# Table of volume per atom, effective electron mass, formation energy and minimum direct gap for crystals of four elements

The 12 crystals of four elements below are listed with their volume per atom, effective electron mass, formation energy and minimum direct gap, computed by r2SCAN in the unnamed plane-wave code.

<table>
<tr><th>crystal</th><th>structure</th><th>volume per atom (Å³)</th><th>electron mass (mₑ)</th><th>formation energy (eV/atom)</th><th>minimum direct gap (eV)</th></tr>
<tr><td>Al2GaIn2As5</td><td>R3m</td><td>25.02</td><td>0.07</td><td>-0.4740</td><td>0.63</td></tr>
<tr><td>Sr4SnPbO8</td><td>C2/m</td><td>15.51</td><td>0.52</td><td>-2.4310</td><td>2.70</td></tr>
<tr><td>Mg3ZrSn2O9</td><td>P-3m1</td><td>13.37</td><td>0.35</td><td>-2.1188</td><td>2.29</td></tr>
<tr><td>ZrAl2PbO6</td><td>P4/mmm</td><td>10.18</td><td>0.75</td><td>-2.7577</td><td>3.06</td></tr>
<tr><td>ThRbCuS3</td><td>Cmcm</td><td>26.41</td><td>1.05</td><td>-1.7232</td><td>2.30</td></tr>
<tr><td>Sc2Ga2InN5</td><td>C2/m</td><td>10.89</td><td>0.59</td><td>-0.8758</td><td>2.47</td></tr>
<tr><td>Ba4Zr3TiO12</td><td>P4/mmm</td><td>14.37</td><td>0.78</td><td>-3.5400</td><td>2.43</td></tr>
<tr><td>BeAl2SiP4</td><td>I-42m</td><td>18.64</td><td>0.34</td><td>-0.5711</td><td>1.63</td></tr>
<tr><td>Cs3K2AgSb2</td><td>R-3m</td><td>41.85</td><td>0.21</td><td>-0.5561</td><td>1.83</td></tr>
<tr><td>Na2La2Ti3O10</td><td>I4/mmm</td><td>12.42</td><td>0.64</td><td>-3.2957</td><td>2.72</td></tr>
<tr><td>ScAlIn2O6</td><td>P-6m2</td><td>11.86</td><td>0.30</td><td>-2.6407</td><td>3.12</td></tr>
<tr><td>SiGeN2O</td><td>Cc</td><td>12.82</td><td>0.42</td><td>-1.2417</td><td>4.51</td></tr>
</table>

A larger effective electron mass mostly goes with a lower formation energy in these crystals. Counter to this, Sc2Ga2InN5 combines a larger effective electron mass than ScAlIn2O6 (0.59 mₑ against 0.30 mₑ) with a higher formation energy (-0.8758 eV/atom against -2.6407 eV/atom). The formation energy is highest for Al2GaIn2As5 and lowest for Ba4Zr3TiO12, at -0.4740 eV/atom and -3.5400 eV/atom respectively.